## Point defects in crystals that contain silver: substitution energy and maximum gap near the Fermi level

For 6 point defects in crystals that contain silver, substitution energy and maximum gap near the Fermi level were calculated with r2SCAN using VASP. The results are tabulated below.

```
crystal      crystal structure                      defect  substitution energy (eV)  max. gap near the Fermi level (eV)
AlAgHg2S4                I-42m  In-doped, cell of 32 atoms                    -0.400                                 0.8
CsRbAgSbCl6              F-43m  As-doped, cell of 40 atoms                     0.935                                 1.4
Mg2InAgTe4               I-42m  Pb-doped, cell of 40 atoms                     1.120                                 0.9
GaAgTe2                  I-42d   P-doped, cell of 32 atoms                     2.549                                 0.6
In4CuAg3Te8                P-4  Bi-doped, cell of 32 atoms                     1.357                                 0.3
AlAgTe2                  I-42d   S-doped, cell of 32 atoms                    -0.678                                 1.7
```

Crystals with a larger maximum gap near the Fermi level mostly have a lower substitution energy. An exception: the maximum gap near the Fermi level of As-doped CsRbAgSbCl6 is larger than that of In-doped AlAgHg2S4 (1.4 eV against 0.8 eV), whereas its substitution energy is higher (0.935 eV against -0.400 eV). The substitution energy ranges from -0.678 eV for S-doped AlAgTe2 to 2.549 eV for P-doped GaAgTe2.

All defects are neutral. Their energies refer to exchange of atoms with the pure elements.